Formation energy, volume per atom and density for a set of crystals that contain molybdenum

Calculations with PET-OMat-S in UPET 0.3.1 gave the formation energy, volume per atom and density of 12 crystals that contain molybdenum, which are collected in this table.

| crystal | formation energy (eV/atom) | volume per atom (Å³) | density (g/cm³) |
|---|---|---|---|
| Hf2MnAl2Mo (Amm2) | -0.3385 | 16.7 | 9.320 |
| CuMo3 (Cu3Au type) | 0.1924 | 14.8 | 9.863 |
| NbAl10Mo (R-3) | -0.2329 | 15.8 | 4.006 |
| CrNi6Mo (Pmm2) | -0.0535 | 11.4 | 9.108 |
| CoMoSi (half-Heusler) | -0.2039 | 14.2 | 7.125 |
| MoP (zinc blende) | 0.2161 | 19.9 | 5.304 |
| TaMoN (P4/nmm) | -0.7790 | 12.5 | 12.852 |
| W3Mo2 (C2/m) | -0.0088 | 16.0 | 15.414 |
| TiMo2Si6 (C222) | -0.5015 | 13.7 | 5.508 |
| HfMo2Si2N5 (R3m) | -0.5110 | 9.6 | 8.585 |
| Ti3NbMoN5 (I4mm) | -1.2819 | 10.0 | 6.653 |
| W2MoSi6 (Fmmm) | -0.3843 | 13.6 | 8.548 |

Crystals with a larger volume per atom mostly had a higher formation energy as well. One counterexample was Hf2MnAl2Mo, whose volume per atom of 16.7 Å³ was larger than that of CuMo3, at 14.8 Å³. Its formation energy, -0.3385 eV/atom, was nevertheless lower than the 0.1924 eV/atom found for CuMo3.